Below are the maximum zone-centre phonon frequency without LO shift, shear modulus and band gap of 6 crystals that contain copper. They were calculated with optB88-vdW. The program was SIESTA.

| crystal | structure | max. phonon at Γ, no LO shift (cm⁻¹) | shear modulus (GPa) | band gap (eV) |
|---|---|---|---|---|
| CuSnO2 | P4mm | 513.95 | 17.09 | 0.0 |
| InCuBr4 | C2/m | 198.81 | 9.49 | 0.3 |
| V6NiCu | Pm-3 | 318.38 | 87.99 | 0.0 |
| InCuCl4 | C2/m | 279.20 | 7.72 | 0.4 |
| NaCu2 | cubic Laves | 260.40 | 36.93 | 0.0 |
| Cu2O | Pn-3m | 618.56 | 3.85 | 0.5 |

Where the band gap is larger, the shear modulus is usually lower.